# Computed electron affinity, ionisation energy and band gap of single layers

Below are 7 single layers. For each, the electron affinity, ionisation energy and band gap were calculated with PBE+rVV10L, using VASP. Each structure had first been relaxed with a different method, PBE+D3(BJ).

| crystal | electron affinity (eV) | ionisation energy (eV) | band gap (eV) |
|---|---|---|---|
| Bi2Se3 | 5.032 | 5.95 | 0.9 |
| ZrCl2 | 3.041 | 4.00 | 1.0 |
| As2Se3 | 4.407 | 5.16 | 0.8 |
| SnO2 | 5.788 | 8.38 | 2.6 |
| Sb2Se3 | 4.405 | 5.19 | 0.8 |
| SbBrO | 4.991 | 6.73 | 1.7 |
| PbO | 2.127 | 4.78 | 2.6 |

At the top of the range lies SnO2, with an ionisation energy of 8.38 eV. At the bottom lies ZrCl2, with 4.00 eV. On the whole, the electron affinity is larger where the ionisation energy is higher. This is a tendency, not a law. Sb2Se3 is an exception. Its ionisation energy is higher than that of As2Se3 (5.19 eV against 5.16 eV). Yet its electron affinity, 4.405 eV, is smaller than that of As2Se3, 4.407 eV. We may divide the table into two groups. The 3 crystals that contain oxygen have a mean ionisation energy of 6.63 eV. The others have one of 5.08 eV.